We report here the surface energy, mean nearest-neighbour distance and work function of 10 films that contain titanium. Each value comes from a PBEsol calculation run in the unnamed code.

```
crystal,crystal structure,film,surface energy (J/m²),mean nearest-neighbour distance (Å),work function (eV)
LiTiO2(11-20),R-3m,4.3 Å,1.717,1.924,2.926
ZrHf2TiN4(010),C2/m,7.9 Å,2.970,2.103,3.309
Ti2N(100),I4_1/amd,10.3 Å,2.119,2.022,3.331
TiNbC(11-20),P3m1,7.6 Å,3.026,2.063,3.338
TiTa2Nb2N5(100),C2/m,10.4 Å,1.965,2.084,3.426
TiW(001),P2_1/m,20.5 Å,2.523,2.647,3.466
Hf2TiC3(110),I4/mmm,6.8 Å,1.895,2.184,4.107
HfTiGa2As2(100),C2,8.9 Å,1.389,2.632,4.295
TiSiGe(100),C2/c,4.2 Å,1.645,2.461,4.381
TiAlRu2(110),Heusler,4.3 Å,2.617,2.471,4.697
```

The work function ranges from 2.926 eV for LiTiO2(11-20) to 4.697 eV for TiAlRu2(110). There is a general tendency for the work function to be larger in crystals whose mean nearest-neighbour distance is larger. Not every pair follows the rule. For TiW(001) the mean nearest-neighbour distance is 2.647 Å and for TiSiGe(100) it is 2.461 Å, yet the work function of TiW(001) (3.466 eV) is smaller than that of TiSiGe(100) (4.381 eV). TiW(001) and HfTiGa2As2(100) have nearly the same mean nearest-neighbour distance (2.647 Å and 2.632 Å), but their work function differs clearly: 3.466 eV against 4.295 eV. Averaged over the 3 crystals that contain nitrogen, the work function is 3.355 eV. For the remaining crystals the average is 3.887 eV.